### Results for crystals of four elements: effective electron mass and band gap

We calculated the effective electron mass and band gap of 14 crystals of four elements with PBEsol, using CP2K, and collect the results here. The structures used here come from an earlier relaxation with r2SCAN. Unlike the other columns, the mean atomic mass is taken from the formula rather than calculated.

```
crystal     structure  electron mass (mₑ)  band gap (eV)  mean atomic mass (u)
KAuH2S2            Pm               0.246            1.1                    50
GaPbBO4          Pnma               0.704            3.1                    50
Sc2ZnSnN4          Pm               0.182            0.9                    41
NaAsNF            R3m               0.564            1.3                    33
AlGa4InN6        P3m1               0.155            0.8                    42
Zn2SiSnO6          R3               0.241            2.1                    37
LaYMgO4          Aem2               0.940            3.8                    45
WMoSn2O10          Pm               1.992            1.2                    48
SrCaPt2O6       P-6m2               0.855            1.5                    61
AlGa4InP6        P3m1               0.171            0.9                    51
HfGe2SnO8         I-4               0.276            2.4                    48
CaMgC2O6          R-3               1.873            5.1                    18
BaSr2Sn3O9     P4/mmm               0.162            0.9                    54
LiHf2AlO6        Pmm2               0.488            2.2                    49
```

On the whole, a larger effective electron mass goes with a larger band gap, but not in every case. The trend does not hold for WMoSn2O10 and HfGe2SnO8. With 1.992 mₑ against 0.276 mₑ, WMoSn2O10 has the larger effective electron mass, and still its band gap, at 1.2 eV, is smaller than that of HfGe2SnO8, at 2.4 eV. The band gap spans from 0.8 eV for AlGa4InN6 to 5.1 eV for CaMgC2O6. Averaged over the 9 crystals that contain oxygen, the band gap is 2.5 eV. For the rest of the table it is 1.0 eV.

Calculated with PBEsol, band gaps are as a rule smaller than those found by measurement.